Below are the band gaps of 20 crystals of three elements. The values come from HSE06@PBE calculations done in GPAW, not from measurement. The relaxation of the structures was carried out with PBE, before the calculations reported here. The mean atomic mass is not a result of the calculations. It follows directly from the formula.

<table>
<tr><th>crystal</th><th>structure</th><th>band gap (eV)</th><th>mean atomic mass (u)</th></tr>
<tr><td>RuTeSe</td><td>Pmn2_1</td><td>1.1</td><td>102.5</td></tr>
<tr><td>MgPbSe2</td><td>P3m1</td><td>1.6</td><td>97.4</td></tr>
<tr><td>In4TeS3</td><td>Pm</td><td>1.6</td><td>85.4</td></tr>
<tr><td>AlIn2As3</td><td>I-4m2</td><td>0.8</td><td>80.2</td></tr>
<tr><td>Zn2CdSe3</td><td>Cc</td><td>1.7</td><td>80.0</td></tr>
<tr><td>In6AsP5</td><td>C222</td><td>0.9</td><td>76.6</td></tr>
<tr><td>Ga6As5P</td><td>Cm</td><td>1.1</td><td>68.7</td></tr>
<tr><td>ZnSn5O6</td><td>Cm</td><td>1.7</td><td>62.9</td></tr>
<tr><td>ZrHf3O8</td><td>P-4m2</td><td>6.4</td><td>62.9</td></tr>
<tr><td>CdZnS2</td><td>Pmc2_1</td><td>2.4</td><td>60.5</td></tr>
<tr><td>MgSn2O3</td><td>P2_1/m</td><td>1.9</td><td>51.6</td></tr>
<tr><td>BaMg2P2</td><td>P-3m1</td><td>1.8</td><td>49.6</td></tr>
<tr><td>GaInO3</td><td>Cm</td><td>2.5</td><td>46.5</td></tr>
<tr><td>AlGa4P5</td><td>Imm2</td><td>2.3</td><td>46.1</td></tr>
<tr><td>GeSnO4</td><td>P2_1</td><td>4.0</td><td>42.6</td></tr>
<tr><td>Ca3PN</td><td>Pm-3m</td><td>1.9</td><td>33.0</td></tr>
<tr><td>AlGaO3</td><td>C2/m</td><td>4.8</td><td>28.9</td></tr>
<tr><td>KClO3</td><td>Pnma</td><td>7.2</td><td>24.5</td></tr>
<tr><td>AlB3N4</td><td>P-43m</td><td>5.0</td><td>14.4</td></tr>
<tr><td>Li3SiC2</td><td>Imm2</td><td>1.8</td><td>12.2</td></tr>
</table>

KClO3 has the largest band gap in the table, 7.2 eV, and AlIn2As3 the smallest, 0.8 eV. As a rule, the band gap tends to be smaller where the mean atomic mass is higher. An example that does not fit is ZrHf3O8, whose mean atomic mass (62.9 u) is higher than that of Li3SiC2 (12.2 u), although its band gap (6.4 eV) is larger than that of Li3SiC2 (1.8 eV). The 7 crystals that contain oxygen have a mean band gap of 4.1 eV, the others one of 1.8 eV.